The following table covers 9 point defects in crystals that contain tellurium. Their gap between filled and empty levels and maximum atomic spin moment are not measured values but results of PBE calculations that I carried out with CP2K. The geometry of each crystal comes from a prior relaxation with r2SCAN.

| crystal | crystal structure | defect | gap between filled and empty levels (eV) | max. spin moment of an atom (μB) |
|---|---|---|---|---|
| CaTe2 | Pa-3 | P-doped, cell of 24 atoms | 0.0 | 0.6 |
| NaAlTeS | Pmm2 | Bi-doped, cell of 32 atoms | 0.0 | 0.6 |
| CdTe | zinc blende | Cd-on-Te antisite, cell of 32 atoms | 0.0 | 0.3 |
| Zn3TeSeS | P3m1 | Zn vacancy (next to 1 S and 3 Se), cell of 35 atoms | 0.0 | 0.0 |
| TeO2 | P4_12_12 | F interstitial, cell of 25 atoms | 0.1 | 0.4 |
| Ba2YInTe5 | Cmc2_1 | Sb-doped, cell of 36 atoms | 0.2 | 0.8 |
| Zn6WTeN8 | Pm | 6.25% C | 0.2 | 0.5 |
| Li4Nb3Mn3Te2O16 | Cm | Li vacancy (site 2 of 4), cell of 27 atoms | 0.2 | 4.9 |
| Cs2MnTe2 | C2/c | K-doped, cell of 30 atoms | 1.9 | 4.5 |

The Li vacancy in Li4Nb3Mn3Te2O16 has the largest maximum atomic spin moment in the table, at 4.9 μB, while the Zn vacancy in Zn3TeSeS has the smallest, at 0.0 μB. Crystals with a larger maximum atomic spin moment mostly have a larger gap between filled and empty levels as well. The tendency does not hold for P-doped CaTe2 and the F interstitial in TeO2. The maximum atomic spin moment is 0.6 μB for P-doped CaTe2 and 0.4 μB for the F interstitial in TeO2, so it is larger for P-doped CaTe2, whereas the gap between filled and empty levels of P-doped CaTe2 (0.0 eV) is smaller than that of the F interstitial in TeO2 (0.1 eV).